For 10 crystals that contain tellurium, the density, formation energy and minimum direct gap come from calculations with r2SCAN in VASP 6.6.1. The table collects them.

```
crystal             density (g/cm³)  formation energy (eV/atom)  minimum direct gap (eV)
Sc2CdTe4 (I-4)                 4.51                     -0.9754                     2.04
Zn3Cd3TeS5 (P3m1)              4.75                     -0.7824                     0.68
Mg3CdTe2Se2 (Pmmm)             5.16                     -0.9838                     0.76
KScTeS (Pmm2)                  2.73                     -1.4915                     1.87
Sc2Ge2Te4S (Cm)                5.06                     -0.8375                     1.28
Mg8Te7Se (Pmm2)                3.71                     -1.1006                     2.82
Zn2CdHg2Te5 (Imm2)             6.55                     -0.3999                     0.49
AlGaTe2 (I4/mcm)               5.04                     -0.3400                     0.58
GeBi2Te3Se (Imm2)              6.76                     -0.1016                     0.20
Li2SiTe3 (Imm2)                3.98                     -0.6270                     0.48
```

The minimum direct gap ranges from 0.20 eV for GeBi2Te3Se to 2.82 eV for Mg8Te7Se. The formation energy and the minimum direct gap tend to move in opposite directions. A higher formation energy usually comes with a smaller minimum direct gap. AlGaTe2 and Li2SiTe3 break the tendency. With -0.3400 eV/atom, AlGaTe2 has a higher formation energy than Li2SiTe3, which has -0.6270 eV/atom. Yet the minimum direct gap of AlGaTe2, 0.58 eV, is larger than that of Li2SiTe3, 0.48 eV. The 3 crystals that contain scandium have a mean minimum direct gap of 1.73 eV. The others have a mean of 0.86 eV. The formation energy of Sc2CdTe4 is -0.9754 eV/atom, close to the -0.9838 eV/atom of Mg3CdTe2Se2. The minimum direct gap, however, is 2.04 eV for Sc2CdTe4 and 0.76 eV for Mg3CdTe2Se2.